Runs with PBEsol in VASP give the maximum atomic spin moment and change in volume per atom of 11 point defects in crystals that contain nitrogen shown below.

<table>
<tr><th>crystal</th><th>crystal structure</th><th>defect</th><th>max. spin moment of an atom (μB)</th><th>change in volume (%)</th></tr>
<tr><td>Hf3N4</td><td>Fd-3m</td><td>Al-doped, cell of 28 atoms</td><td>0.1</td><td>-1.6</td></tr>
<tr><td>AlN</td><td>wurtzite</td><td>12.5% Zn</td><td>0.2</td><td>1.8</td></tr>
<tr><td>ZnSiN2</td><td>R3m</td><td>Ge-doped, −1.2% biaxial strain in the (0001) plane, cell of 28 atoms</td><td>0.2</td><td>3.6</td></tr>
<tr><td>AlGa2N3</td><td>I-4m2</td><td>Ge-doped, cell of 30 atoms</td><td>0.2</td><td>5.2</td></tr>
<tr><td>Si5SnN8</td><td>Pm</td><td>6.25% O</td><td>0.2</td><td>1.9</td></tr>
<tr><td>Y6ScAlN8</td><td>C2/m</td><td>6.25% C</td><td>0.3</td><td>1.2</td></tr>
<tr><td>V3Ga3N8</td><td>Pm</td><td>C-doped, cell of 28 atoms</td><td>0.3</td><td>0.5</td></tr>
<tr><td>P3N5</td><td>Imm2</td><td>C-doped, cell of 32 atoms</td><td>0.3</td><td>0.2</td></tr>
<tr><td>Si2N2O</td><td>Cmc2_1</td><td>P-doped, cell of 30 atoms</td><td>0.3</td><td>2.0</td></tr>
<tr><td>Si5GeN8</td><td>I-4</td><td>C-doped, cell of 28 atoms</td><td>0.3</td><td>1.2</td></tr>
<tr><td>Ti2CrCN2</td><td>P-3m1</td><td>S-doped, cell of 24 atoms</td><td>2.2</td><td>3.6</td></tr>
</table>

Of all entries, Al-doped Hf3N4 shows the smallest change in volume per atom, -1.6 %, and Ge-doped AlGa2N3 the largest change in volume per atom, 5.2 %. Knowing the maximum atomic spin moment of a crystal here says little about its change in volume per atom.